Listed below are 9 point defects in crystals that contain indium with their substitution energy and maximum gap near the Fermi level. The values were calculated in GPAW at the PBE level.

| crystal | crystal structure | defect | substitution energy (eV) | max. gap near the Fermi level (eV) |
|---|---|---|---|---|
| AlInS3 | R32 | Ge-doped, cell of 30 atoms | 1.2 | 0.6 |
| Sc4InN5 | C2/m | C-doped, cell of 30 atoms | 3.5 | 0.6 |
| K2NaInP2 | C2/c | Sn-doped, cell of 24 atoms | 0.8 | 0.9 |
| AlIn5P6 | Pm | S-doped, cell of 24 atoms | 0.1 | 0.5 |
| In2SeS | – | Te-doped, sheet, cell of 36 atoms | 0.5 | 1.5 |
| Al3Ga2InAs6 | Cm | Sb-doped, cell of 24 atoms | 0.6 | 0.5 |
| AlInP2 | R3m | Si-doped, cell of 28 atoms | 0.9 | 1.4 |
| InAlN2 | Pmc2_1 | Cd-doped, +0.8% biaxial strain in the (001) plane, cell of 32 atoms | 2.2 | 1.1 |
| AlInAsP | P3m1 | C-doped, cell of 36 atoms | 2.2 | 0.7 |

No crystal in the table had a substitution energy above that of C-doped Sc4InN5, which was 3.5 eV, or below that of S-doped AlIn5P6, which was 0.1 eV. The substitution energies did not follow the maximum gaps near the Fermi level in any clear way.

Defect energies were for neutral defects, with atoms exchanged with the pure elements.